Films with (100) faces compared by surface energy, density of states near the Fermi level and work function

This table covers 15 films with (100) faces. Their surface energy, density of states near the Fermi level and work function were calculated in the unnamed plane-wave code at the r2SCAN level.

```
crystal         crystal structure    film  surface energy (J/m²)  DOS within 0.2 eV of the Fermi level (states/eV per atom)  work function (eV)
TaW(100)                     Cmmm   8.0 Å                   3.65                                                        1.0                 4.0
TiVCo2Si2(100)             Pmn2_1   5.4 Å                   2.92                                                        0.9                 4.7
TiCu(100)                  P4/nmm   9.4 Å                   2.26                                                        0.8                 3.6
Hf2TaSi2(100)              P4/mbm  13.6 Å                   2.81                                                        0.6                 4.0
WMoSi4(100)                  Cmmm   4.6 Å                   2.32                                                        0.6                 4.2
Al4CuRu(100)                 I422   5.9 Å                   1.81                                                        0.6                 4.1
LaGeSn(100)                 I-4m2   4.3 Å                   0.67                                                        0.5                 3.5
InSnBi(100)                  I4mm   3.6 Å                   0.32                                                        0.5                 4.0
Co2NiSi6(100)              I4/mmm   7.5 Å                   1.83                                                        0.5                 5.1
TiGe2(100)                   Fddd   4.9 Å                   0.94                                                        0.5                 4.7
NbWO4(100)                   Cmmm  10.5 Å                   1.72                                                        0.5                 4.6
ZrPd7As2(100)              I4/mmm   8.1 Å                   1.33                                                        0.5                 4.5
ThCoSi3(100)                 I4mm  10.3 Å                   1.40                                                        0.4                 4.0
NiRu2Si6(100)                Immm   7.7 Å                   1.42                                                        0.4                 4.9
YCu2Si2(100)               I4/mmm   3.9 Å                   1.70                                                        0.3                 4.0
```

The highest surface energy in the table belongs to TaW(100) (3.65 J/m²), the lowest to InSnBi(100) (0.32 J/m²). Broadly, a higher surface energy goes with a higher density of states near the Fermi level in this set. YCu2Si2(100) runs against this trend: its surface energy is higher than that of InSnBi(100) (1.70 J/m² against 0.32 J/m²), yet its density of states near the Fermi level, at 0.3 states/eV per atom, is lower than the 0.5 states/eV per atom of InSnBi(100). The 3 crystals that contain tungsten have a mean surface energy of 2.56 J/m², the others 1.62 J/m².